The table lists the energy above the bulk and mean nearest-neighbour distance of 16 sheets that contain selenium, calculated with PBE+D3(BJ) in GPAW 26.7.0.

```
crystal               form  energy above the bulk (J/m²)  mean nearest-neighbour distance (Å)
HfPtSe3S      single layer                         0.487                                 2.52
ZrHfSe2S2     single layer                         0.416                                 2.59
Zr2Hf2Te3Se5  single layer                         0.456                                 2.72
Ga2In2TeSe3   single layer                         0.300                                 2.55
Zr2HfTeSe5    single layer                         0.445                                 2.69
GaIn5Se6          2 layers                         0.319                                 2.61
HgSiSeC       single layer                         0.444                                 2.07
AlAuSe2           2 layers                         0.426                                 2.45
W3MoTe7Se         2 layers                         0.584                                 2.71
Ta2PdSeS5     single layer                         0.520                                 2.42
Fe2TeSe           3 layers                         0.593                                 2.44
GaSe              2 layers                         0.305                                 2.47
Pt2TeSe3          3 layers                         0.816                                 2.57
Pt3Te3Se2S    single layer                         0.864                                 2.59
GaIn3TeSe3        2 layers                         0.306                                 2.62
Ga2TeSe       single layer                         0.306                                 2.52
```

The energy above the bulk does not follow the mean nearest-neighbour distance in any clear way here. ZrHfSe2S2 and Pt2TeSe3 have nearly the same mean nearest-neighbour distance, 2.59 Å and 2.57 Å, but clearly different energies above the bulk, 0.416 J/m² and 0.816 J/m². For the 3 crystals that contain platinum, the mean energy above the bulk is 0.722 J/m². For the rest it is 0.417 J/m².